### Results for crystals that contain nickel: elastic constant C12, mean nearest-neighbour distance and elastic constant C11

For 12 crystals that contain nickel, the table gives the elastic constant C12, mean nearest-neighbour distance and elastic constant C11 as we calculate them with EAM, using LAMMPS.

```
crystal     structure  C12 (GPa)  mean nearest-neighbour distance (Å)  C11 (GPa)
Co3Ni4Cu         P3m1        139                               2.4979        280
FeCoNiPt         P4mm        128                               2.4872        266
Co2NiPd          R-3m        126                               2.5197        262
Fe2Ni2Pt         R-3m        127                               2.5026        263
Co3Ni2Ag        P-3m1        109                               2.5124        223
Al5Ni2           R-3m         82                               2.5373        184
Co2Ni2Ag         R-3m        105                               2.5099        228
CoNi2Cu2          R3m        103                               2.4984        269
Ni3Ag2           R-3m         88                               2.5741        170
Co2Ni2Pd         R-3m        127                               2.5058        274
Ni4PdPt          R-3m        127                               2.3862        250
Fe7CoNi5Pt       P4mm         60                               2.5130        244
```

The mean nearest-neighbour distance is largest for Ni3Ag2, at 2.5741 Å, and smallest for Ni4PdPt, at 2.3862 Å. In most cases, a larger mean nearest-neighbour distance goes with a lower elastic constant C12. Co2NiPd and CoNi2Cu2 go against this tendency: Co2NiPd has the larger mean nearest-neighbour distance (2.5197 Å against 2.4984 Å), yet its elastic constant C12 is higher, 126 GPa against 103 GPa. Co3Ni4Cu and CoNi2Cu2 have nearly the same mean nearest-neighbour distance (2.4979 Å and 2.4984 Å), but clearly different values of elastic constant C12: 139 GPa and 103 GPa.